Listed here are 9 crystals of space group P-43m together with their density, formation energy, minimum direct gap and mean nearest-neighbour distance, which were computed with SCAN using VASP.

```
crystal   density (g/cm³)  formation energy (eV/atom)  minimum direct gap (eV)  mean nearest-neighbour distance (Å)
GaB3P4              3.459                       -0.27                      0.7                                 2.05
NbCu3Se4            5.586                       -0.56                      2.0                                 2.44
Si3P4               2.656                       -0.14                      0.8                                 2.27
Ga4As3P             5.035                       -0.39                      1.0                                 2.41
GaIn3P4             4.614                       -0.34                      1.1                                 2.45
In4As3P             5.400                       -0.32                      0.2                                 2.59
Si3Ge5              4.279                        0.03                      0.7                                 2.41
NbAg3Se4            5.247                       -0.45                      1.9                                 2.53
Si3As4              4.248                       -0.03                      0.8                                 2.39
```

In general, a higher density goes along with a larger mean nearest-neighbour distance in this set. NbCu3Se4 and NbAg3Se4 go against this: NbCu3Se4 has the higher density of the two (5.586 g/cm³ against 5.247 g/cm³), yet its mean nearest-neighbour distance is smaller (2.44 Å against 2.53 Å). Among the entries, In4As3P has the largest mean nearest-neighbour distance at 2.59 Å, while GaB3P4 has the smallest, at 2.05 Å.